Calculated surface energy and mean nearest-neighbour distance for films that contain sulfur

The table below lists the surface energy and mean nearest-neighbour distance of 16 films that contain sulfur. All values were calculated with PET-OMAD-S in UPET.

```
crystal               crystal structure    film  surface energy (J/m²)  mean nearest-neighbour distance (Å)
Na3LiS4(11-20)                    P-6m2  10.8 Å                    0.4                                2.419
Pb5Se3S2(110)                      C2/m  16.4 Å                    0.4                                2.835
SrS(001)                      rock salt  14.9 Å                    0.4                                2.956
Li2S(110)                  antifluorite   8.1 Å                    0.6                                2.388
KLuS2(11-20)                       R-3m   4.0 Å                    0.4                                2.684
KAuS(100)                          Cmcm   6.3 Å                    0.2                                2.579
In2SiS(11-20)                       R3m   6.4 Å                    0.5                                2.568
ZnHgSeS(11-20)                      R3m   6.0 Å                    0.3                                2.376
ZnIn4P4S(11-20)                     R3m   8.2 Å                    0.6                                2.447
CuAgS(010)                         Pnma   4.0 Å                    0.4                                2.216
PbS(110)                      rock salt  14.6 Å                    0.5                                2.846
SnPbSeS(11-20)                      R3m   8.5 Å                    0.3                                2.688
MgCdS2(11-20)                      P3m1   6.0 Å                    0.5                                2.417
MgS(001)                      rock salt  10.4 Å                    0.4                                2.547
ZnCu2PbS4(100)                      I-4  11.1 Å                    0.6                                2.262
Zn3Cd3TeSe3S2(10-10)               P31m  18.9 Å                    0.3                                2.424
```

Comparing the mean nearest-neighbour distance with the surface energy does not show a clear pattern in this table. Li2S(110) and ZnHgSeS(11-20) are almost equal in mean nearest-neighbour distance, at 2.388 Å and 2.376 Å, yet they differ clearly in surface energy, which is 0.6 J/m² for Li2S(110) and 0.3 J/m² for ZnHgSeS(11-20).